**Computed maximum zone-centre phonon frequency without LO shift, minimum optical phonon frequency and density for a set of crystals that contain titanium**

For 15 crystals that contain titanium, the maximum zone-centre phonon frequency without LO shift, minimum optical phonon frequency and density listed here were obtained from calculations with MACE-MPA-0, carried out in MACE 0.3.16. Unlike the other columns, the mean atomic mass requires no calculation, being fixed by the formula.

| crystal | structure | max. phonon at Γ, no LO shift (cm⁻¹) | mean atomic mass (u) | min. optical phonon at Γ (cm⁻¹) | density (g/cm³) |
|---|---|---|---|---|---|
| CaTiSO2 | P4/mmm | 406 | 30 | -216.86 | 3.4 |
| SrSc2TiO6 | P4/mmm | 789 | 32 | -327.87 | 4.1 |
| SrTiAl2O6 | P4/mmm | 875 | 29 | -314.58 | 4.7 |
| TiNbV2Si8 | Pmm2 | 421 | 39 | 90.17 | 4.7 |
| BaTi2SnO6 | Pmm2 | 809 | 45 | 86.88 | 4.9 |
| Ti2AlCu | Pmmm | 314 | 47 | 129.41 | 5.1 |
| Ti4CoNi3Si4 | Pm | 395 | 45 | 118.04 | 5.6 |
| Zr2HfTiSe8 | P-4m2 | 215 | 87 | -62.12 | 6.1 |
| TiTaGe2O6 | P4/mmm | 739 | 47 | -200.89 | 6.2 |
| Ti2NbVN4 | C2/m | 567 | 37 | 34.10 | 6.4 |
| YbLaTi2O6 | P4/mmm | 618 | 50 | -121.25 | 7.1 |
| TiZnCo6C2 | P4/mmm | 663 | 49 | 103.07 | 7.8 |
| TiPd6Si3Ge3 | P3m1 | 377 | 76 | -106.21 | 7.9 |
| HfTiN2 | P3m1 | 534 | 64 | 66.35 | 9.9 |
| TiAu2 | I4/mmm | 201 | 147 | 113.92 | 14.2 |

The values of density lie between 3.4 g/cm³, found for CaTiSO2, and 14.2 g/cm³, found for TiAu2. The density generally increases with the mean atomic mass. Where the mean atomic mass is higher, the density is for the most part higher too. The tendency does not hold for Ti2AlCu and Ti2NbVN4. With a mean atomic mass of 47 u, Ti2AlCu lies above Ti2NbVN4 at 37 u, yet the density of Ti2AlCu is lower, with 5.1 g/cm³ against 6.4 g/cm³. That Ti2AlCu is less dense than Ti2NbVN4 is explained by the volume per atom. The value for Ti2AlCu is 15.2 Å³ and that for Ti2NbVN4 is 9.6 Å³, which more than compensates for the heavier atoms of Ti2AlCu. The table lists phonon frequencies, with imaginary frequencies entered as negative numbers. Any such entry signifies that the structure is not stable as it stands.